Computed density of states near the Fermi level, surface energy and work function of films that contain indium

We report density of states near the Fermi level, surface energy and work function of 7 films that contain indium, all computed with PBE using Quantum ESPRESSO 7.5.

\begin{tabular}{lrrrrr}
\hline
crystal & crystal structure & film & DOS within 0.2 eV of the Fermi level (states/eV per atom) & surface energy (J/m²) & work function (eV) \\
\hline
In8CuAu(010) & C222 & 11.9 Å & 0.49 & 0.4 & 3.89 \\
Ga2InAu2(0001) & P6\_3/mmc & 6.6 Å & 0.40 & 0.6 & 4.07 \\
In2Pt(111) & antifluorite & 7.5 Å & 0.59 & 0.7 & 4.03 \\
In4CoAu(11-20) & R-3m & 9.1 Å & 0.69 & 0.7 & 4.22 \\
La3ScIn2(10-10) & P-3m1 & 4.8 Å & 1.54 & 0.9 & 3.03 \\
Sc2In(11-20) & P6\_3/mmc & 7.6 Å & 1.43 & 1.1 & 3.82 \\
MnInNi2(110) & Heusler & 8.6 Å & 0.65 & 1.3 & 4.45 \\
\hline
\end{tabular}

The density of states near the Fermi level is highest for La3ScIn2(10-10), at 1.54 states/eV per atom, and lowest for Ga2InAu2(0001), at 0.40 states/eV per atom. A higher density of states near the Fermi level tends to go with a higher surface energy. La3ScIn2(10-10) and MnInNi2(110) run against this trend. The density of states near the Fermi level of La3ScIn2(10-10) is higher (1.54 states/eV per atom against 0.65 states/eV per atom), but its surface energy is lower (0.9 J/m² against 1.3 J/m²). A mean density of states near the Fermi level of 0.53 states/eV per atom holds for the 3 crystals that contain gold, compared with 1.05 states/eV per atom for the others.